### Minimum direct gaps in crystals of space group I-4 that contain sulfur

Using GPAW and the rSCAN method, we computed the minimum direct gaps for 6 crystals of space group I-4 that contain sulfur, and the table gathers them in one place. The crystal structures used here had been relaxed beforehand with a different method, r2SCAN. The mean atomic mass in the table is not a result of the calculations. It follows directly from the chemical formula.

| crystal | minimum direct gap (eV) | mean atomic mass (u) |
|---|---|---|
| ZnCuAgSnS4 | 0.323 | 60.5 |
| Cu2ZnSnS4 | 0.481 | 54.9 |
| ZnCuAgGeS4 | 0.703 | 54.7 |
| TiZnCuAgS4 | 1.136 | 51.6 |
| ZnCuAgSiS4 | 1.515 | 49.1 |
| BeSO4 | 8.062 | 17.5 |

- Of all the crystals in the table, BeSO4 has the largest minimum direct gap, at 8.062 eV, and ZnCuAgSnS4 has the smallest, at 0.323 eV.
- Ranking by mean atomic mass and ranking by minimum direct gap are mirror images of each other for these crystals.
- Along ZnCuAgSiS4 1.515 eV, ZnCuAgGeS4 0.703 eV, ZnCuAgSnS4 0.323 eV, which differ only in one element taken from successive rows of the same group, the minimum direct gap decreases throughout.